### Computed maximum atomic spin moment and gap between filled and empty levels for point defects in crystals that contain nitrogen

Here are 11 point defects in crystals that contain nitrogen, each with its maximum atomic spin moment and gap between filled and empty levels. The numbers come from calculations with r2SCAN, run in the unnamed code.

| crystal | crystal structure | defect | max. spin moment of an atom (μB) | gap between filled and empty levels (eV) |
|---|---|---|---|---|
| SrN6 | Fddd | Si-doped, cell of 42 atoms | 0.21 | 0.99 |
| CuPN2 | I-42d | Pd-doped, cell of 64 atoms | 0.58 | 0.61 |
| AlGaIn2N4 | P3m1 | Al vacancy, cell of 31 atoms | 0.64 | 0.36 |
| GaN | wurtzite | Eu-doped, cell of 36 atoms | 6.03 | 0.60 |
| AlN | zinc blende | C-doped, cell of 54 atoms | 0.36 | 0.00 |
| Al6As3P2N | P31m | Er-doped, cell of 36 atoms | 2.91 | 0.79 |
| BN | – | 25% Si, sheet | 0.10 | 1.52 |
| AlGa2N3 | Imm2 | Hg-doped, cell of 30 atoms | 0.19 | 0.00 |
| Ge3N4 | P6_3/m | Au-doped, cell of 42 atoms | 0.30 | 0.49 |
| MgCN2 | R-3m | close pair of Ge dopants, cell of 64 atoms | 0.23 | 1.16 |
| ScInN2 | Cm | Sc vacancy (site 2 of 3), cell of 35 atoms | 0.62 | 0.31 |

On average, the gap between filled and empty levels is 0.29 eV for the 4 crystals that contain aluminium. For the rest, it is 0.81 eV. The maximum atomic spin moment and the gap between filled and empty levels do not follow each other in any obvious way.